Calculated lattice parameter a and Poisson's ratio of crystals of space group P4/nmm that contain nitrogen

The lattice parameter a and Poisson's ratio shown here for 8 crystals of space group P4/nmm that contain nitrogen were not measured but calculated, with PBEsol as implemented in the unnamed code.

```
crystal  a (Å)  Poisson's ratio
ScInN2    3.23           0.2402
TaNbN     3.12           0.3109
TiV2N     3.00           0.3298
ZrNbN2    3.16           0.2836
TaAlN     2.93           0.3164
CaPdBN    3.74           0.2710
ThNCl     4.04           0.2869
ZrHfN2    3.20           0.2497
```

The lattice parameter a and the Poisson's ratio tended to move in opposite directions: where the lattice parameter a was larger, the Poisson's ratio was usually lower. This did not hold for ThNCl and ZrHfN2. The lattice parameter a of ThNCl, 4.04 Å, exceeded that of ZrHfN2, 3.20 Å, but the Poisson's ratio of ThNCl was higher, at 0.2869 against 0.2497. Of the crystals in the table, TiV2N had the highest Poisson's ratio, at 0.3298, and ScInN2 the lowest, at 0.2402.